Films with (110) faces that contain rhodium: density of states near the Fermi level and work function

The table lists the density of states near the Fermi level and work function of 15 films with (110) faces that contain rhodium, calculated with r2SCAN in VASP 6.6.1. The structures had been relaxed beforehand with PBEsol.

| crystal | crystal structure | film | DOS within 0.2 eV of the Fermi level (states/eV per atom) | work function (eV) |
|---|---|---|---|---|
| Hf2VRh(110) | P4/mmm | 9.1 Å | 0.91 | 4.14 |
| TiRh2W(110) | P4/mmm | 5.9 Å | 0.90 | 4.39 |
| Co4Rh(110) | I4/m | 4.0 Å | 0.88 | 4.21 |
| TiFeRh2(110) | – | 8 Å, Ti at the surface | 0.82 | 4.61 |
| Al2RhRu(110) | P4/mmm | 6.3 Å | 0.67 | 4.75 |
| FeRh(110) | CsCl type | 12.6 Å | 0.60 | 4.82 |
| MnRh2Ge(110) | Heusler | 6.4 Å | 0.56 | 4.57 |
| Al4CoRh2Ru(110) | P4mm | 8.3 Å | 0.52 | 4.79 |
| Al3Rh(110) | P4/mmm | 4.0 Å | 0.50 | 4.50 |
| MnRh2Sn(110) | Heusler | 8.8 Å | 0.48 | 4.60 |
| TiAlCoRh(110) | P4mm | 6.4 Å | 0.47 | 4.72 |
| LiAl2Rh(110) | Heusler | 6.4 Å | 0.44 | 4.24 |
| MgFeRh2(110) | – | 8 Å, Mg at the surface | 0.42 | 4.20 |
| Al6Rh5Ru5Ge4(110) | – | 10 Å, Ge at the surface | 0.42 | 4.81 |
| Li2GaRh(110) | F-43m | 8.4 Å | 0.41 | 3.61 |

No clear link between density of states near the Fermi level and work function appears in these data. In this set, the density of states near the Fermi level is highest for Hf2VRh(110) (0.91 states/eV per atom) and lowest for Li2GaRh(110) (0.41 states/eV per atom).